Below are 14 crystals of three elements with their mean nearest-neighbour distance, minimum optical phonon frequency and maximum zone-centre phonon frequency without LO shift. We computed them with SevenNet-l3i5, using SevenNet.

| crystal | mean nearest-neighbour distance (Å) | min. optical phonon at Γ (cm⁻¹) | max. phonon at Γ, no LO shift (cm⁻¹) |
|---|---|---|---|
| ScBN2 (P3m1) | 1.6860 | 179.70 | 1101 |
| ZrReB4 (P-6m2) | 2.0016 | −117.56 | 964 |
| Na2WO4 (spinel) | 1.9969 | 81.79 | 874 |
| Ir3WO8 (Immm) | 1.9988 | 107.41 | 694 |
| LaNbO4 (P-4m2) | 2.1807 | −215.48 | 615 |
| LiBiO3 (R-3) | 2.1236 | 82.04 | 578 |
| HfTi4N5 (C2/m) | 2.1112 | 123.38 | 575 |
| Sc6AsN5 (P31m) | 2.1392 | 112.77 | 562 |
| Ca5Te4O (I4/mmm) | 2.8076 | −191.87 | 442 |
| Ni2SiGe (P2_1/m) | 2.3209 | 112.04 | 359 |
| Pt7Si2Ge2 (P3m1) | 2.4708 | −48.65 | 347 |
| TaNbNi6 (Pmm2) | 2.5311 | 105.12 | 249 |
| CuPtW2 (Pmm2) | 2.6780 | 31.21 | 221 |
| CdGe2Te3 (P-3m1) | 3.0140 | −58.36 | 153 |

Where the maximum zone-centre phonon frequency without LO shift is higher, the mean nearest-neighbour distance is usually smaller. LaNbO4 and HfTi4N5 break the trend. With 615 cm⁻¹, the maximum zone-centre phonon frequency without LO shift of LaNbO4 is higher than the 575 cm⁻¹ of HfTi4N5. The mean nearest-neighbour distance of LaNbO4 is larger, though: 2.1807 Å against 2.1112 Å. CdGe2Te3 has the largest mean nearest-neighbour distance, at 3.0140 Å. ScBN2 has the smallest mean nearest-neighbour distance, at 1.6860 Å.

Read negative frequencies in the table as imaginary ones. If one occurs, the structure is not stable in this form.